Here you will find 13 crystals of space group P-42m together with their elastic constant C12, formation energy and elastic constant C33. Every value comes from a PBE calculation run in the unnamed plane-wave code. Keep in mind that these results say nothing about whether each crystal can be made. Some are known only from calculations.

```
crystal,C12 (GPa),formation energy (eV/atom),C33 (GPa)
GeSnC6,131,1.199,523.8
Li6WGeS8,3,-0.914,19.5
Li6WSiS8,3,-0.990,19.9
Si14GePb,52,0.093,136.0
In2HgS4,31,-0.455,41.1
Al4SbAs2P,47,-0.407,100.2
Ga4SbAs2P,40,-0.285,94.5
Y2ScAlN4,110,-1.321,142.0
Li6WSnS8,2,-0.885,20.3
GeSnC14,141,1.018,583.6
Sc2HgS4,27,-1.209,30.9
ScAlGa2N4,136,-0.892,219.8
Ga2HgS4,45,-0.540,57.6
```

If you sort by elastic constant C12, GeSnC14 comes out on top with 141 GPa, while Li6WSnS8 sits at the bottom with 2 GPa. As a rule of thumb for this set, the higher the elastic constant C33, the higher the elastic constant C12, with some exceptions. An example that goes the other way: the elastic constant C33 of Li6WSnS8 (20.3 GPa) is higher than that of Li6WGeS8 (19.5 GPa), and still Li6WSnS8 has a lower elastic constant C12, 2 GPa compared with 3 GPa. The mean elastic constant C12 is 18 GPa for the 6 crystals that contain sulfur and 94 GPa for all the others.